**Effective electron mass and band gap of crystals that contain calcium**

We report the effective electron mass and band gap of 9 crystals that contain calcium. The values were obtained from r2SCAN+rVV10 calculations in VASP. Before these calculations, the structures were relaxed with PBEsol, which is a different method.

```
crystal               electron mass (mₑ)  band gap (eV)
CaZnAsF (P4/nmm)                    0.24           1.49
Ca2Zn2S3O (Pmm2)                    0.31           2.18
Ca2Zn2SO3 (Pmm2)                    0.32           1.82
CaZnO2 (Pmmn)                       0.33           3.09
CaZnSO (Pmm2)                       0.38           2.39
CaZnS2 (Pmmn)                       0.48           2.69
CaSO4 (Cmcm)                        0.52           6.79
CaLi2Nb2O7 (Cmcm)                   0.53           2.41
SrCaLi4Nb4O14 (Amm2)                0.56           2.42
```

Across the table, the effective electron mass spans from 0.24 mₑ for CaZnAsF up to 0.56 mₑ for SrCaLi4Nb4O14. Crystals with a larger effective electron mass tend to have a larger band gap as well. The tendency does not hold for CaLi2Nb2O7 and CaZnO2. Although CaLi2Nb2O7 has a larger effective electron mass, 0.53 mₑ compared with 0.33 mₑ, its band gap of 2.41 eV is smaller than the 3.09 eV of CaZnO2. Separating the 6 crystals that contain zinc from the rest gives mean effective electron mass values of 0.34 mₑ and 0.54 mₑ, respectively.